In the table below are the density of states near the Fermi level and Fermi velocity of 16 crystals of two elements. These values were not taken from elsewhere but calculated by us with PW91 in VASP 6.6.1. The structures used here were relaxed beforehand with PBEsol. We list the mean atomic mass only for reference, since it follows from the chemical formula and not from the calculations.

| crystal | structure | DOS within 0.2 eV of the Fermi level (states/eV per atom) | mean atomic mass (u) | mean Fermi velocity (×10⁵ m/s) |
|---|---|---|---|---|
| AuSn | NiAs type | 0.320 | 158 | 11.430 |
| TiW2 | CdI2 type | 1.062 | 139 | 3.848 |
| TeSe | P4/mmm | 0.607 | 103 | 12.879 |
| NiPd | R-3m | 1.587 | 83 | 2.894 |
| ScAg | CsCl type | 0.831 | 76 | 4.399 |
| VSe | NiAs type | 1.030 | 65 | 2.411 |
| VSe | rock salt | 1.530 | 65 | 1.969 |
| ZnCu | R-3m | 0.268 | 64 | 11.730 |
| MoP | NiAs type | 0.431 | 63 | 5.966 |
| FeNi3 | Cu3Au type | 0.791 | 58 | 3.018 |
| CrNi3 | P-6m2 | 1.544 | 57 | 2.183 |
| MoC | NiAs type | 0.378 | 54 | 3.800 |
| SrSi2 | R-3m | 0.209 | 48 | 4.352 |
| CoSi2 | fluorite | 0.338 | 38 | 7.576 |
| NiSi2 | fluorite | 0.292 | 38 | 6.827 |
| Al3Cu | C2/m | 0.347 | 36 | 11.102 |

The Fermi velocity ranges from 1.969 ×10⁵ m/s for VSe (rock salt) up to 12.879 ×10⁵ m/s for TeSe. As the Fermi velocity becomes higher, the density of states near the Fermi level generally becomes lower, though a few crystals may depart from this pattern.

This tendency does not hold everywhere. TeSe has a higher Fermi velocity than SrSi2 (12.879 ×10⁵ m/s against 4.352 ×10⁵ m/s), yet its density of states near the Fermi level of 0.607 states/eV per atom is higher than the 0.209 states/eV per atom of SrSi2. Although the Fermi velocity of TiW2 (3.848 ×10⁵ m/s) is very close to that of MoC (3.800 ×10⁵ m/s), the two differ clearly in density of states near the Fermi level, with 1.062 states/eV per atom against 0.378 states/eV per atom.